Crystals of space group Pnma that contain silicon: computed lattice parameter b and lattice parameter a

The table below covers 11 crystals of space group Pnma that contain silicon. Its columns give the lattice parameter b and lattice parameter a. None of these values was measured. They come from AM05 calculations in SIESTA 5.4.2.

| crystal | b (Å) | a (Å) |
|---|---|---|
| NiSi | 3.3224 | 5.125 |
| PdSi | 3.4053 | 5.545 |
| PtSi | 3.5868 | 5.577 |
| TiNiSi | 3.6271 | 6.094 |
| TiSi | 3.6216 | 6.456 |
| HfPdSi | 3.8447 | 6.517 |
| HfPtSi | 3.8666 | 6.518 |
| TiTaSi | 3.4169 | 6.722 |
| HfMoSi | 3.4463 | 6.909 |
| HfTaSi | 3.5611 | 6.922 |
| ZrTaSi | 3.5953 | 6.950 |

There is no clear link between the lattice parameter b and the lattice parameter a here. The 3 crystals that contain tantalum have a mean lattice parameter a of 6.865 Å. For the others the mean is 6.093 Å. The lattice parameter b of PtSi is 3.5868 Å, that of ZrTaSi is 3.5953 Å. These are close. Yet the lattice parameter a is 5.577 Å for PtSi and 6.950 Å for ZrTaSi.